Table of maximum atomic spin moment, formation energy, volume per atom and band gap on the k-point mesh for crystals of space group C2/c that contain oxygen

The table holds maximum atomic spin moment, formation energy, volume per atom and band gap on the k-point mesh for 14 crystals of space group C2/c that contain oxygen. The values come from PBE+U calculations run in VASP 6.6.1. A gap below 0.1 eV counts as zero.

| crystal | max. spin moment of an atom (μB) | formation energy (eV/atom) | volume per atom (Å³) | gap on the k-point mesh (eV) |
|---|---|---|---|---|
| K3CoGe2O7 | 3.0 | -1.971 | 17.70 | 1.53 |
| MnSbO2F2 | 3.9 | -2.310 | 13.91 | 0.62 |
| CrAgMo2O8 | 2.9 | -1.864 | 11.93 | 1.45 |
| TiNi2O5 | 1.5 | -1.812 | 10.33 | 0.00 |
| Co2TeS2O8 | 2.7 | -1.487 | 15.36 | 3.10 |
| Rb2Mn2CoO4 | 4.5 | -1.641 | 17.06 | 1.26 |
| Li2MnCrO4 | 3.8 | -2.282 | 9.34 | 1.60 |
| K2Mn3O4 | 4.5 | -1.816 | 16.39 | 1.04 |
| Sr3LaVO6 | 1.8 | -3.135 | 15.36 | 1.92 |
| Rb2ZnFe2O4 | 3.7 | -1.525 | 16.67 | 0.83 |
| CdCoAs2O7 | 2.7 | -1.584 | 15.65 | 1.74 |
| CaMnGeO5 | 3.1 | -2.399 | 11.94 | 0.63 |
| MnFe2Ag6O6 | 4.5 | -0.808 | 14.21 | 0.30 |
| NiHgAs2O7 | 1.8 | -1.395 | 15.06 | 1.75 |

The highest formation energy in the table belongs to MnFe2Ag6O6 (-0.808 eV/atom), the lowest to Sr3LaVO6 (-3.135 eV/atom). In this table, formation energy and volume per atom show no clear relation. The formation energy hardly separates TiNi2O5 (-1.812 eV/atom) from K2Mn3O4 (-1.816 eV/atom). Their volume per atom does: 10.33 Å³ against 16.39 Å³.